**A table of formation energy and lattice parameter a for crystals of space group P3m1 that contain selenium**

For each of 8 crystals of space group P3m1 that contain selenium, we calculated the formation energy and lattice parameter a with PBE+D3(BJ), using VASP 6.6.1, and the results are collected in the table below.

```
crystal,formation energy (eV/atom),a (Å)
TiW3SeS7,-0.969,3.2004
Ta3WSeS7,-1.048,3.2789
W2Mo2TeSe7,-0.544,3.3067
Ta4Se7O,-0.934,3.3626
Ta2NbMoSe8,-0.774,3.3875
Ta3VSe8,-0.773,3.4022
Ga2In2SeS3,-0.577,3.7596
BiSb2Se3,-0.276,4.1341
```

If you sort the table by lattice parameter a, you will find that a larger lattice parameter a generally means a higher formation energy. Not every pair follows this pattern. Compare Ta2NbMoSe8 and W2Mo2TeSe7: Ta2NbMoSe8 has the larger lattice parameter a, 3.3875 Å to 3.3067 Å, and still its formation energy, -0.774 eV/atom, is lower than the -0.544 eV/atom of W2Mo2TeSe7. These results do not show that every crystal listed can be made. Some of them have so far existed only on paper.